For 9 crystals of space group P-3m1 that contain selenium, we calculated the volume per atom and density. The calculations used MACE-MPA-0 and were carried out in MACE. The mean atomic mass needs no simulation. Each formula determines it.

\begin{tabular}{lrrr}
\hline
crystal & mean atomic mass (u) & volume per atom (Å³) & density (g/cm³) \\
\hline
Y2SeO2 & 58 & 17.65 & 5.43 \\
MnCrSe2 & 66 & 19.31 & 5.69 \\
GeSn2Se3 & 91 & 25.86 & 5.85 \\
Ge3Te2Se & 92 & 25.49 & 5.99 \\
Zr2HfSe6 & 93 & 23.61 & 6.52 \\
ZnPtSe2 & 105 & 19.77 & 8.79 \\
Sn3Te2Se & 115 & 30.91 & 6.18 \\
HgPb2Se3 & 142 & 27.99 & 8.42 \\
Pb3Te2Se & 159 & 33.65 & 7.86 \\
\hline
\end{tabular}

Of all the crystals here, ZnPtSe2 has the highest density, at 8.79 g/cm³. Y2SeO2 has the lowest, at 5.43 g/cm³. As a rule, the density is higher where the mean atomic mass is higher. Pb3Te2Se and ZnPtSe2 break the pattern. The mean atomic mass of Pb3Te2Se, 159 u, is higher than the 105 u of ZnPtSe2. Even so, its density is lower: 7.86 g/cm³ against 8.79 g/cm³. Pb3Te2Se is built from heavier atoms than ZnPtSe2. Even so, its density is lower. Each atom in Pb3Te2Se has 33.65 Å³ of room, while in ZnPtSe2 it has only 19.77 Å³. Because density is mass per volume, the looser packing decides the outcome. The series Ge3Te2Se 5.99 g/cm³, Sn3Te2Se 6.18 g/cm³, Pb3Te2Se 7.86 g/cm³ swaps one element for the next one down its group. Each swap raises the density.